A table of band gaps for crystals that contain lead

For this part of the report we calculated the band gaps of 15 crystals that contain lead using PBEsol in FLEUR, and the results are collected in the table. The geometries were relaxed first, using r2SCAN, and then kept fixed for these calculations. We did not need any calculation for the mean atomic mass, because it comes straight from the formula.

| crystal | structure | band gap (eV) | mean atomic mass (u) |
|---|---|---|---|
| Pb5Te4Se | I4/mmm | 0.49 | 162.5 |
| CdPb2Te2Se | I4/mmm | 0.00 | 143.5 |
| Pb4TeSe2S | C2/m | 0.42 | 143.3 |
| CdPb3Te2S2 | R-3m | 0.58 | 131.7 |
| Pd3Pb2Se2 | R-3m | 0.00 | 127.4 |
| CuAg2Pb | Pmn2_1 | 0.00 | 121.6 |
| Hg3PbS4 | P-43m | 0.59 | 117.2 |
| BaPb3O4 | I4mm | 1.91 | 102.9 |
| HfPbO3 | R3m | 2.99 | 86.7 |
| SrPt2PbO6 | P-6m2 | 0.94 | 78.1 |
| Ba2PbO4 | Pbam | 1.22 | 78.0 |
| ZnPbO3 | R-3 | 0.00 | 64.1 |
| K2PbP3 | R-3m | 0.00 | 63.1 |
| Si2PbC3 | P6_3mc | 0.46 | 49.9 |
| SrTi2PbO6 | P4/mmm | 1.88 | 48.7 |

We split the table into the 6 crystals that contain oxygen and the others. The mean band gap is 1.49 eV for the first group and 0.28 eV for the second. In this table we could not see any clear relation between the mean atomic mass and the band gap.